For each of 20 films with (10-10) faces, the electron affinity and minimum direct gap were calculated with PBE, using VASP, and are entered in the table.

| crystal | crystal structure | film | electron affinity (eV) | minimum direct gap (eV) |
|---|---|---|---|---|
| LuF3(10-10) | P-3m1 | 10.1 Å | 2.20 | 6.759 |
| Li4BrCl3(10-10) | – | 14 Å, Br at the surface | 1.99 | 4.830 |
| Na3ICl2(10-10) | P-3m1 | 11.0 Å | 2.60 | 3.128 |
| Mg5ZnO6(10-10) | P31m | 9.9 Å | 2.82 | 2.734 |
| Li3Al2GaO6(10-10) | P31m | 13.9 Å | 4.06 | 1.792 |
| MgTe(10-10) | P6_422 | 14.2 Å | 4.05 | 1.734 |
| GaN(10-10) | – | 11 Å, Ga at the surface | 4.21 | 1.490 |
| AlInO3(10-10) | P6_3/mmc | 5.7 Å | 4.56 | 1.427 |
| AlSb(10-10) | wurtzite | 7.6 Å | 3.82 | 1.159 |
| Si(10-10) | R-3 | 8.9 Å, H-capped | 3.91 | 1.158 |
| SiGe(10-10) | wurtzite | 6.8 Å, H-capped | 3.51 | 1.095 |
| ZnHgSe2(10-10) | P6_3mc | 3.7 Å | 4.39 | 1.062 |
| Pb6SeS5(10-10) | P-3m1 | 3.7 Å | 3.57 | 1.027 |
| ScInS3(10-10) | P6_3/mmc | 14.4 Å | 4.65 | 0.929 |
| NaSrP(10-10) | P-62m | 20.0 Å | 2.07 | 0.613 |
| ZrHfC2(10-10) | R-3m | 3.8 Å | 3.19 | 0.490 |
| BaLiBi(10-10) | P-62m | 21.8 Å | 2.18 | 0.431 |
| GaSb(10-10) | wurtzite | 15.2 Å | 4.06 | 0.383 |
| TiSiC2(10-10) | P6_3mc | 13.8 Å | 2.99 | 0.318 |
| LaCuO2(10-10) | R-3m | 6.7 Å | 3.90 | 0.204 |

ScInS3(10-10) has the largest electron affinity, at 4.65 eV. Li4BrCl3(10-10) has the smallest, at 1.99 eV. Plotted against the electron affinity, the minimum direct gap would show no clear pattern for these entries. Split by whether they contain aluminium: 3 crystals do, with a mean electron affinity of 4.15 eV, and the rest average 3.31 eV.